## Notes on volume per atom and net spin moment per atom in crystals of four elements

Calculated volume per atom and net spin moment per atom for 17 crystals of four elements (PBE+U, VASP 6.6.1).

```
crystal	structure	volume per atom (Å³)	net moment per atom (μB)
Li4MgCr3O8	R-3m	9.1	0.50
Li2AlNi3O6	C2	8.8	0.42
VReO3F2	Cmcm	13.4	0.29
Sr5TaCo2O10	P1	15.3	0.28
Mn3P4O6F6	I-43m	15.2	0.26
CsBe3CoF9	P-6c2	14.6	0.21
V2Al2In2O9	Pbam	12.1	0.13
Ca2MnNiO5	Ima2	12.2	0.11
Ca2TaFeO6	P2_1/m	12.0	0.00
SrVFeF10	Pc	17.0	0.00
YV2SbO6	R3	12.6	0.00
Li2Ti3NiO8	R3	10.8	0.00
RbNiSbO4	R-3	17.7	0.00
MnCoAs2O7	C2	12.8	0.00
RbLi7Mn2O6	C2/m	12.3	0.00
Na2Fe2B2O7	P-31c	13.2	0.00
KNiCu2F7	C2/c	13.5	0.00
```

Between the net spin moment per atom and the volume per atom there is no clear connection in this set. RbNiSbO4 has the largest volume per atom, at 17.7 Å³. Li2AlNi3O6 has the smallest, at 8.8 Å³.